Below are the work function and density of states near the Fermi level of 16 films that contain niobium, all computed with LDA using SIESTA. The structures were relaxed beforehand with PBEsol, a different method.

```
crystal	crystal structure	film	work function (eV)	DOS within 0.2 eV of the Fermi level (states/eV per atom)
Nb2N3(10-10)	P-3m1	10.4 Å	3.39	0.3
Hf2NbN3(001)	Cmcm	8.9 Å	2.62	0.4
Ta2NbC3(001)	Immm	14.2 Å	4.16	0.4
Ti4NbN5(001)	Immm	15.0 Å	3.14	0.4
Ti2NbN3(10-10)	P-3m1	10.4 Å	3.82	0.4
NbInSi2(11-20)	R3m	5.2 Å	4.20	0.5
TaNb3V2C6(100)	C2/m	4.6 Å	4.36	0.7
Nb4GaSe8(001)	F-43m	5.2 Å	4.98	0.7
NbMoAs2(11-20)	P-6m2	9.5 Å	4.41	0.7
TaNbN(100)	P4/nmm	7.8 Å	3.43	0.8
NbWC(11-20)	P3m1	7.7 Å	3.69	0.8
Nb5Te4(001)	I4/m	5.5 Å	4.09	0.8
Ti4NbRu5(101)	P4/m	5.6 Å	3.65	0.9
Ta5NbN6(10-10)	P-62m	4.5 Å	4.57	0.9
TiNb(100)	Cmmm	6.4 Å	3.14	1.3
TiNbGe2(100)	Cmmm	3.6 Å	3.65	1.4
```

The work function ranges from 2.62 eV for Hf2NbN3(001) to 4.98 eV for Nb4GaSe8(001). The density of states near the Fermi level says little about the work function in this set of crystals. The 6 crystals that contain nitrogen have a mean work function of 3.50 eV, the others one of 4.03 eV.